**Crystals of space group Imm2 that contain carbon: lattice parameter a and density**

The lattice parameter a and density below were calculated for 10 crystals of space group Imm2 that contain carbon with r2SCAN+rVV10, using VASP.

```
crystal     a (Å)  density (g/cm³)
SiSn8C      4.298            5.664
SiGe8C      3.838            5.133
Ge3C        3.568            5.659
Si4Ge2PbC3  3.152            5.160
HfSi4Ge2C3  3.141            5.389
ZrSi4Ge2C3  3.140            4.360
Si4Ge2SnC3  3.116            4.285
SiC         3.065            2.962
GeC3        2.848            5.167
SnC3        2.758            6.081
```

Sorting by density leaves the lattice parameter a without a clear pattern. The density is highest for SnC3, at 6.081 g/cm³, and lowest for SiC, at 2.962 g/cm³.